# Minimum direct gap, ionisation energy and electron affinity for a set of films with (110) faces

This table holds calculated values of the minimum direct gap, ionisation energy and electron affinity for 19 films with (110) faces, obtained with PBE in CP2K. The calculations start from crystal structures relaxed with r2SCAN.

```
crystal	crystal structure	film	minimum direct gap (eV)	ionisation energy (eV)	electron affinity (eV)
Rb2Se(110)	antifluorite	5.7 Å	1.628	3.110	1.534
YPtSb(110)	half-Heusler	4.6 Å	0.215	3.502	3.287
LaSO(110)	Cmce	5.4 Å	2.071	3.836	1.784
ScNiSb(110)	half-Heusler	4.3 Å	0.486	3.836	3.397
ZrCoBi(110)	half-Heusler	8.8 Å	0.294	4.050	3.786
Ge(110)	diamond	18.3 Å, H-capped	0.688	4.243	3.819
Al7Sb2As5(110)	–	14 Å, Sb at the surface	1.018	4.727	4.337
LiMgAs(110)	half-Heusler	11.0 Å	1.423	4.728	3.305
Ba2YTaO6(110)	Fm-3m	6.0 Å	2.122	4.978	2.856
AlAs(110)	–	14 Å, As at the surface	1.417	5.319	4.423
RbBr(110)	rock salt	14.9 Å	3.691	5.402	1.711
GaCuS2(110)	I-42d	5.6 Å	1.365	5.498	4.446
ZrHfO4(110)	I4_1/a	7.1 Å	3.711	5.924	2.269
AgGaS2(110)	I-42d	6.1 Å	2.087	5.989	3.961
InAgS2(110)	I-42d	4.2 Å	2.237	6.068	3.983
Li2SiO3(110)	Cmc2_1	9.2 Å	4.665	6.928	2.463
SiO2(110)	C222_1	8.8 Å	2.711	7.034	4.323
LiF(110)	rock salt	7.2 Å	6.107	7.090	0.983
LuPO4(110)	I4_1/amd	9.6 Å	4.669	7.478	2.809
```

- The table shows a general tendency for the minimum direct gap to increase along with the ionisation energy, although not in every case.
- Ge(110) and Rb2Se(110) go against this tendency: Ge(110) has the higher ionisation energy (4.243 eV against 3.110 eV), yet its minimum direct gap is smaller (0.688 eV against 1.628 eV).
- Splitting the table, we find a mean ionisation energy of 4.022 eV for the 3 crystals that contain antimony and of 5.480 eV for the rest.